# Table of maximum zone-centre phonon frequency without LO shift, volume per atom, density and minimum optical phonon frequency for crystals that contain selenium

Calculated maximum zone-centre phonon frequency without LO shift, volume per atom, density and minimum optical phonon frequency of 6 crystals that contain selenium (rev-vdW-DF2, VASP).

```
crystal,structure,"max. phonon at Γ, no LO shift (cm⁻¹)",volume per atom (Å³),density (g/cm³),min. optical phonon at Γ (cm⁻¹)
CrMoSe4,P-6m2,384.8,19.679,6.52,23.6
TiSeS,P3m1,353.1,20.176,4.36,124.6
MgAl2Se4,R-3m,460.7,24.235,3.86,39.8
GaSe,C2/m,289.7,24.886,4.96,93.8
Al2TeSe,P6_3mc,435.4,28.234,3.83,19.0
MgTiSe3,P4mm,400.9,28.492,3.60,-25.9
```

A higher density tends to go with a smaller volume per atom, with some exceptions. The trend does not hold for GaSe and TiSeS. GaSe has the higher density, 4.96 g/cm³ against 4.36 g/cm³, but its volume per atom is larger, 24.886 Å³ against 20.176 Å³. GaSe has the larger volume per atom yet is denser than TiSeS, because its atoms are heavier on average: 74 u against 53 u. The largest volume per atom belongs to MgTiSe3, at 28.492 Å³. The smallest volume per atom belongs to CrMoSe4, at 19.679 Å³. A negative phonon frequency in the table marks an imaginary mode, which means that the structure is not stable as given.